## Formation energy, elastic constant C12 and transverse speed of sound in a set of crystals of space group R-3m

In this example we look at 7 crystals of space group R-3m. For each of them the table gives the formation energy, elastic constant C12 and transverse speed of sound, all calculated with PBEsol using VASP.

| crystal | formation energy (eV/atom) | C12 (GPa) | transverse speed of sound (km/s) |
|---|---|---|---|
| Li6BiSb | −0.610 | 13 | 2.4 |
| Pb5TeSe4 | −0.504 | 26 | 1.9 |
| LiBiTe2 | −0.520 | 20 | 1.7 |
| TlBiSe2 | −0.421 | 23 | 1.7 |
| TaNiSi4 | −0.281 | 128 | 3.3 |
| AgAu3O2 | 0.012 | 65 | 0.9 |
| TiMo3 | −0.113 | 166 | 3.0 |

Of all the crystals listed, AgAu3O2 has the highest formation energy (0.012 eV/atom) and Li6BiSb the lowest (−0.610 eV/atom). The formation energy and the elastic constant C12 generally go up together here: where the formation energy is higher, the elastic constant C12 is usually higher too. An exception can be found in TlBiSe2 and Pb5TeSe4. With −0.421 eV/atom, TlBiSe2 has a higher formation energy than Pb5TeSe4 with −0.504 eV/atom, yet its elastic constant C12 (23 GPa) is lower than the elastic constant C12 of Pb5TeSe4 (26 GPa). If we separate the crystals that contain bismuth from the others, we find a mean formation energy of −0.517 eV/atom for these 3 and −0.222 eV/atom for the remaining ones.